## Calculated density and lattice parameter b of crystals of space group Cm

For 17 crystals of space group Cm we have calculated the density and lattice parameter b with Tersoff, using LAMMPS 22 Jul 2025, and the results are collected in the following table. The mean atomic mass in the table is not a result of the calculations. It follows directly from the formula.

```json
[
  {"crystal": "SiGe7", "density (g/cm³)": 5.0, "b (Å)": 3.98, "mean atomic mass (u)": 67.06},
  {"crystal": "Si3Ge13", "density (g/cm³)": 4.8, "b (Å)": 3.97, "mean atomic mass (u)": 64.28},
  {"crystal": "Si5Ge", "density (g/cm³)": 2.6, "b (Å)": 3.93, "mean atomic mass (u)": 35.51},
  {"crystal": "Si3Ge2", "density (g/cm³)": 3.6, "b (Å)": 3.91, "mean atomic mass (u)": 45.90},
  {"crystal": "Si7Ge5", "density (g/cm³)": 3.7, "b (Å)": 3.91, "mean atomic mass (u)": 46.65},
  {"crystal": "Si9Ge5", "density (g/cm³)": 3.5, "b (Å)": 3.90, "mean atomic mass (u)": 43.99},
  {"crystal": "Si5Ge2", "density (g/cm³)": 3.3, "b (Å)": 3.89, "mean atomic mass (u)": 40.81},
  {"crystal": "Si4Ge", "density (g/cm³)": 3.0, "b (Å)": 3.87, "mean atomic mass (u)": 36.99},
  {"crystal": "Si13Ge3", "density (g/cm³)": 3.0, "b (Å)": 3.87, "mean atomic mass (u)": 36.44},
  {"crystal": "Si7Ge", "density (g/cm³)": 2.7, "b (Å)": 3.86, "mean atomic mass (u)": 33.65},
  {"crystal": "Si9Ge", "density (g/cm³)": 2.7, "b (Å)": 3.86, "mean atomic mass (u)": 32.54},
  {"crystal": "Si11Ge", "density (g/cm³)": 2.6, "b (Å)": 3.85, "mean atomic mass (u)": 31.80},
  {"crystal": "Si13Ge", "density (g/cm³)": 2.6, "b (Å)": 3.85, "mean atomic mass (u)": 31.27},
  {"crystal": "Si9C", "density (g/cm³)": 2.5, "b (Å)": 3.62, "mean atomic mass (u)": 26.48},
  {"crystal": "Si3C2", "density (g/cm³)": 3.0, "b (Å)": 3.20, "mean atomic mass (u)": 21.66},
  {"crystal": "Si5C3", "density (g/cm³)": 2.9, "b (Å)": 3.18, "mean atomic mass (u)": 22.06},
  {"crystal": "SiC3", "density (g/cm³)": 3.0, "b (Å)": 2.95, "mean atomic mass (u)": 16.03}
]
```

Of all the crystals in the table, SiGe7 has the largest lattice parameter b, 3.98 Å, and SiC3 the smallest, 2.95 Å. As a broad tendency, the crystals with the higher mean atomic mass are also those with the larger lattice parameter b, but the tendency admits exceptions. Compare Si9Ge5 with Si5Ge. The mean atomic mass is 43.99 u for Si9Ge5 and 35.51 u for Si5Ge, so that of Si9Ge5 is higher. Even so, the lattice parameter b of Si9Ge5, 3.90 Å, is smaller than that of Si5Ge, 3.93 Å. Averaged over the 4 crystals that contain carbon, the lattice parameter b comes to 3.24 Å, compared with 3.90 Å for the rest.